Calculations with HSE06 in the unnamed plane-wave code give the gap between filled and empty levels and maximum atomic spin moment of the 13 point defects in crystals that contain titanium shown in the table. All structures had been relaxed with PBEsol before these calculations were made.

| crystal | crystal structure | defect | gap between filled and empty levels (eV) | max. spin moment of an atom (μB) |
|---|---|---|---|---|
| Ba2ZrTiO6 | Fm-3m | O vacancy, cell of 39 atoms | 0.000 | 0.17 |
| NaTi2BiO6 | R3 | 25% Nb | 0.000 | 0.23 |
| SrTiO3 | P4mm | 12.5% Fe, −0.8% biaxial strain in the (001) plane | 0.000 | 1.71 |
| TiNiBi2S6 | R3 | Hg-doped, cell of 40 atoms | 0.000 | 1.50 |
| ZrHf2TiO8 | Pm | Hf vacancy (site 1 of 2), cell of 23 atoms | 0.390 | 0.82 |
| HfTiO4 | P2_1 | 12.5% Nb | 0.436 | 0.56 |
| Ca2Ti2MnO8 | C2/m | F interstitial, cell of 27 atoms | 0.755 | 2.52 |
| Ti2SnO6 | C2 | Li interstitial, cell of 37 atoms | 1.246 | 0.11 |
| TiGeO4 | Cmmm | Ge vacancy, cell of 23 atoms | 1.543 | 0.96 |
| TiSi2Ge3N8 | Pm | C-doped, cell of 42 atoms | 1.974 | 0.38 |
| TiSi2O6 | C222 | Ta-doped, cell of 36 atoms | 2.250 | 0.26 |
| ZrHfTi2O8 | C222 | Ti vacancy, cell of 35 atoms | 2.609 | 0.57 |
| TiSiGeSnO8 | Imm2 | N-doped, cell of 36 atoms | 2.995 | 0.64 |

Compare HfTiO4 with 12.5% Nb and the Ti vacancy in ZrHfTi2O8. Their maximum atomic spin moments are close (0.56 μB and 0.57 μB), while their gaps between filled and empty levels are not (0.436 eV and 2.609 eV). No clear trend connects the maximum atomic spin moment with the gap between filled and empty levels for these crystals. The mean gap between filled and empty levels is 2.406 eV over the 3 crystals that contain silicon and 0.698 eV over the rest.